For 10 arsenic vacancies in crystals that contain phosphorus, the outward shift of the neighbours and maximum shift of a host atom were calculated with PBE, using the unnamed plane-wave code, and are collected in the following table.

```
crystal,crystal structure,defect,mean outward shift of neighbours (Å),max. shift of a host atom (Å)
Sn4As3P,Pm-3m,"As vacancy, cell of 31 atoms",0.00,0.013
Nb2AsP,Imm2,"As vacancy, cell of 35 atoms",-0.01,0.050
Ta2AsP,Imm2,"As vacancy, cell of 35 atoms",-0.02,0.051
Nb4AsP3,C2,"As vacancy, cell of 31 atoms",-0.03,0.056
In4AsP3,P-43m,"As vacancy, cell of 31 atoms",-0.26,0.262
In3AsP2,P3m1,"As vacancy, cell of 23 atoms",-0.15,0.306
Al4GaAs4P,R3m,"As vacancy (site 3 of 4), cell of 39 atoms",-0.22,0.455
Ga2AsP,Cm,"As vacancy (site 1 of 2), cell of 31 atoms",-0.19,0.572
GaInAsP,Cm,"As vacancy (next to 1 Ga and 3 In), cell of 35 atoms",-0.31,0.613
Al2In2As3P,Fmm2,"As vacancy (site 2 of 2), cell of 39 atoms",-0.21,0.629
```

The outward shift of the neighbours and the maximum shift of a host atom broadly run in opposite directions: the crystals with a larger outward shift of the neighbours mostly have a smaller maximum shift of a host atom. Against this tendency, the As vacancy in Ga2AsP has a larger outward shift of the neighbours than the As vacancy in In4AsP3 (-0.19 Å against -0.26 Å) and still a larger maximum shift of a host atom (0.572 Å against 0.262 Å).

The 4 crystals that contain indium have a mean outward shift of the neighbours of -0.23 Å, and the others one of -0.08 Å. Of all crystals listed, the As vacancy in Sn4As3P has the largest outward shift of the neighbours, at 0.00 Å, and the As vacancy in GaInAsP the smallest, at -0.31 Å.